This table holds the volume per atom and bulk modulus for 16 crystals of two elements. None of it is measured: the numbers were computed with PET-OMAD-S, using UPET.

| crystal | volume per atom (Å³) | bulk modulus (GPa) |
|---|---|---|
| SrLa3 (Cu3Au type) | 37.394 | 21.1 |
| SnTe (NiAs type) | 31.593 | 37.8 |
| HgSe2 (Pa-3) | 24.988 | 49.7 |
| GaAs (wurtzite) | 22.709 | 65.0 |
| MgSc (CsCl type) | 22.602 | 47.0 |
| Li2Cd5 (P4/mbm) | 19.883 | 43.2 |
| GeS (rock salt) | 19.038 | 69.7 |
| Ti3Sb (Pm-3n) | 17.090 | 110.8 |
| Pt2Ge (I4/mmm) | 16.407 | 188.4 |
| Au3Pd (Cu3Au type) | 16.263 | 171.5 |
| TaP (WC type) | 15.452 | 198.3 |
| MgRh (CsCl type) | 14.627 | 121.6 |
| AuRh3 (Cmmm) | 14.271 | 241.1 |
| MoO3 (P4/nmm) | 14.075 | 105.0 |
| NbN (WC type) | 10.668 | 295.4 |
| TiC (rock salt) | 9.891 | 276.9 |

No crystal in the table has a bulk modulus above that of NbN (295.4 GPa) or below that of SrLa3 (21.1 GPa). Where the bulk modulus is higher, the volume per atom is usually smaller. Take Pt2Ge (bulk modulus 188.4 GPa, volume per atom 16.407 Å³) and MoO3 (bulk modulus 105.0 GPa, volume per atom 14.075 Å³). The first has the higher bulk modulus, but its volume per atom is larger, which goes against the trend.